**Crystals of space group P-43m that contain sulfur: Debye temperature, volume per atom, Poisson's ratio and shear modulus**

The table holds calculated Debye temperature, volume per atom, Poisson's ratio and shear modulus. It covers 18 crystals of space group P-43m that contain sulfur. The method is PET-OMAD-S, and the program is UPET.

```
crystal     elastic Debye temperature (K)  volume per atom (Å³)  Poisson's ratio  shear modulus (GPa)
Cd4Te3S                               157                  31.7             0.37                 12.4
K5Na3S4                               234                  29.4             0.33                  8.7
Hg4TeS3                               150                  27.5             0.38                 14.0
Li3NbS4                               197                  27.3             0.27                  5.9
Cd4Se3S                               182                  27.3             0.38                 14.5
CdHg3S4                               167                  25.2             0.38                 14.8
ZnCd3S4                               248                  23.2             0.35                 21.2
Zn4TeS3                               298                  21.3             0.31                 29.1
Zn3CdS4                               310                  20.5             0.32                 28.6
TaCu3S4                               265                  20.1             0.25                 24.5
MgZn3S4                               341                  20.0             0.32                 27.9
Be4Te3S                               363                  20.0             0.23                 41.7
Na3Li4AgS4                            254                  18.8             0.37                  9.9
Zn3CuS4                               296                  18.6             0.36                 23.6
Zn3BeS4                               408                  17.8             0.29                 40.0
ZnCu3S4                               242                  17.4             0.42                 15.8
Be4Se3S                               485                  16.2             0.22                 54.1
Zn4SO3                                352                  13.4             0.37                 32.8
```

The volume per atom ranges from 13.4 Å³ for Zn4SO3 to 31.7 Å³ for Cd4Te3S. Crystals with a higher Debye temperature mostly have a smaller volume per atom. Zn3CdS4 and ZnCu3S4 run against this tendency. The Debye temperature of Zn3CdS4 is higher, at 310 K against 242 K. Yet its volume per atom is larger, at 20.5 Å³ against 17.4 Å³. The 8 crystals that contain zinc have a mean volume per atom of 19.0 Å³. The others have a mean of 24.4 Å³.